The following table gives calculated values for the mean nearest-neighbour distance and elastic constant C12 of 11 crystals that contain lithium. All values come from PBEsol calculations performed in the unnamed plane-wave code.

| crystal | structure | mean nearest-neighbour distance (Å) | C12 (GPa) |
|---|---|---|---|
| CaLi | CsCl type | 3.4116 | 13.4 |
| LiIn3 | Cu3Au type | 3.1683 | 30.8 |
| LiAg2Sn | Heusler | 2.8368 | 71.0 |
| LiPt5 | P6/mmm | 2.6957 | 121.2 |
| LiGaAu | half-Heusler | 2.6022 | 61.2 |
| Li5TiAs2N | P4/mmm | 2.1921 | 36.1 |
| Li2AgHF2 | P-3m1 | 2.0831 | 35.6 |
| LiTiO2 | R-3m | 2.0534 | 96.5 |
| Ca2LiReO6 | Fm-3m | 2.0389 | 76.4 |
| Li4AsH | I4_1/a | 1.9739 | 22.8 |
| LiWO3 | R-3c | 1.9647 | 49.9 |

The elastic constant C12 is highest for LiPt5, with 121.2 GPa, and lowest for CaLi, with 13.4 GPa. The values of the elastic constant C12 and the mean nearest-neighbour distance vary independently of each other in this table, as far as can be seen.